For 14 crystals that contain scandium, the band gaps were calculated in VASP at the r2SCAN+rVV10 level and are listed below. The crystal structures had been relaxed with PBE before these calculations. No calculation is behind the mean atomic mass. It is fixed by the formula.

```
crystal      structure  mean atomic mass (u)  band gap (eV)
YScN2             C2/m                  40.5          0.477
La2ScAlO6       P4/mmm                  44.6          3.390
ScGaN2           P-4m2                  35.7          2.190
Na2LiSc3S6        P2/m                  31.7          0.362
ScSbTeS2          Imm2                  71.7          0.644
YSc6InN8          C2/m                  36.6          0.791
Lu3Sc2N5          R-3m                  68.5          0.483
Sc2O3           P6/mmm                  27.6          1.840
ScBiO3        P6_3/mmc                  60.4          2.094
YScO3         P6_3/mmc                  36.4          3.722
Sc3AlN4          Pm-3m                  27.2          0.812
LiMg2Sc3In2      P-4m2                  52.5          0.000
K3ScI6           Fm-3m                  92.4          2.708
Sc8AlGaN10        R-3m                  29.8          0.616
```

There is no evident trend linking band gap to mean atomic mass in the data below.